This page collects calculated formation energy, degree of spin polarisation near the Fermi level and net spin moment per atom for 12 crystals that contain nickel. The calculations were carried out in VASP at the PBEsol level.

| crystal | structure | formation energy (eV/atom) | degree of spin polarisation (%) | net moment per atom (μB) |
|---|---|---|---|---|
| Mn2NiAgSb2 | R3m | 0.078 | 11.6 | 1.47 |
| NiRh2 | P-3m1 | 0.054 | 12.2 | 0.18 |
| ZnCr2Ni | P4/mmm | 0.370 | 12.5 | 1.11 |
| Co2NiRu | Cmmm | 0.141 | 16.4 | 0.82 |
| CoNi4Ru3 | P2/m | 0.151 | 22.8 | 0.34 |
| InNi3 | Pmmm | -0.010 | 29.4 | 0.10 |
| Fe2Ni | P-3m1 | 0.064 | 38.4 | 1.88 |
| V2CoNiSi2 | R3m | -0.480 | 53.6 | 0.13 |
| CoNiSe2 | R-3m | -0.020 | 57.7 | 0.12 |
| CsNdNi4As4 | C2/m | -0.468 | 68.1 | 0.36 |
| FeCoNiPd | P2/m | 0.046 | 68.2 | 1.36 |
| CrNiBi2O6 | P4mm | -1.322 | 72.3 | 0.39 |

In general, the formation energy is lower where the degree of spin polarisation near the Fermi level is higher. CoNi4Ru3 and NiRh2 go against this. Although the degree of spin polarisation near the Fermi level of CoNi4Ru3 (22.8 %) is higher than that of NiRh2 (12.2 %), a higher formation energy is obtained for CoNi4Ru3: 0.151 eV/atom against 0.054 eV/atom. For ZnCr2Ni, a formation energy of 0.370 eV/atom is calculated, which is the highest in the table. The lowest formation energy is that of CrNiBi2O6, -1.322 eV/atom. These results do not indicate which of the crystals can be made. Some of them have so far existed only on paper.